### Survey of crystals that contain platinum: formation energy, c-axis phonon-limited resistivity at 300 K and electron–phonon coupling constant

Each of the 9 crystals that contain platinum in the table has its formation energy, c-axis phonon-limited resistivity at 300 K and electron–phonon coupling constant from a calculation with r2SCAN, run in the unnamed plane-wave code.

| crystal | formation energy (eV/atom) | c-axis phonon-limited resistivity at 300 K (μΩ cm) | electron–phonon coupling λ |
|---|---|---|---|
| NbPtRh2 (P4/mmm) | −0.6505 | 18.5 | 0.37 |
| Ag3Pt (I4/mmm) | −0.0131 | 2.6 | 0.10 |
| PtIr (WC type) | 0.2019 | 21.8 | 0.85 |
| Al3NiPtIr (P4mm) | −0.8951 | 13.3 | 0.43 |
| CuPt3 (I4/mmm) | −0.0968 | 32.9 | 0.57 |
| TaPt6Mo (P-6m2) | −0.4998 | 67.6 | 0.34 |
| Nb2Al3Pt (P6_3/mmc) | −0.7728 | 9.1 | 0.13 |
| NiCu2Pt (P4/mmm) | −0.0667 | 6.7 | 0.23 |
| MgNbPt2 (P4/mmm) | −0.8105 | 8.1 | 0.27 |

Sorting by electron–phonon coupling constant leaves the formation energy without a recognisable pattern. Of all entries, PtIr shows the highest formation energy and Al3NiPtIr the lowest formation energy. The 3 crystals that contain niobium have a mean formation energy of −0.7446 eV/atom, the others one of −0.2283 eV/atom.